# Computed change in volume per atom, distance to the site's neighbours and maximum gap near the Fermi level for boron-doped crystals

For 9 boron-doped crystals, the table lists the change in volume per atom, distance to the site's neighbours and maximum gap near the Fermi level as computed with r2SCAN+rVV10. I ran all calculations in the unnamed code.

| crystal | crystal structure | defect | change in volume (%) | mean distance to neighbours (Å) | max. gap near the Fermi level (eV) |
|---|---|---|---|---|---|
| Y2Si2O7 | P2_1/m | B-doped, cell of 44 atoms | −1.006 | 1.47 | 4.84 |
| ZnS | wurtzite | B-doped, cell of 36 atoms | −1.989 | 2.00 | 2.66 |
| CuCSN | R3m | B-doped, cell of 52 atoms | −0.265 | 1.26 | 2.24 |
| InGaZnO4 | R3m | B-doped, cell of 28 atoms | −2.730 | 1.53 | 1.70 |
| GaP | zinc blende | B-doped, cell of 54 atoms | −1.778 | 2.08 | 1.68 |
| InP | zinc blende | B-doped, cell of 32 atoms | −4.490 | 2.06 | 1.08 |
| Si2Ge | P3m1 | B-doped, cell of 54 atoms | −1.678 | 2.09 | 0.71 |
| AlWO4 | C2/m | B-doped, cell of 36 atoms | 2.189 | 2.03 | 0.61 |
| InSe | P-6m2 | B-doped, cell of 32 atoms | −1.343 | 2.27 | 0.52 |

I observe a tendency for the maximum gap near the Fermi level to decrease as the distance to the site's neighbours increases, with some exceptions. An exception: B-doped GaP has a larger distance to the site's neighbours than B-doped AlWO4 (2.08 Å against 2.03 Å), yet its maximum gap near the Fermi level of 1.68 eV is larger than the 0.61 eV of B-doped AlWO4. B-doped Y2Si2O7 shows the largest maximum gap near the Fermi level in the table, 4.84 eV, while B-doped InSe shows the smallest, 0.52 eV. For B-doped ZnS and B-doped AlWO4, the maximum gaps near the Fermi level (2.66 eV and 0.61 eV) differ clearly, although the distances to the site's neighbours (2.00 Å and 2.03 Å) are nearly the same.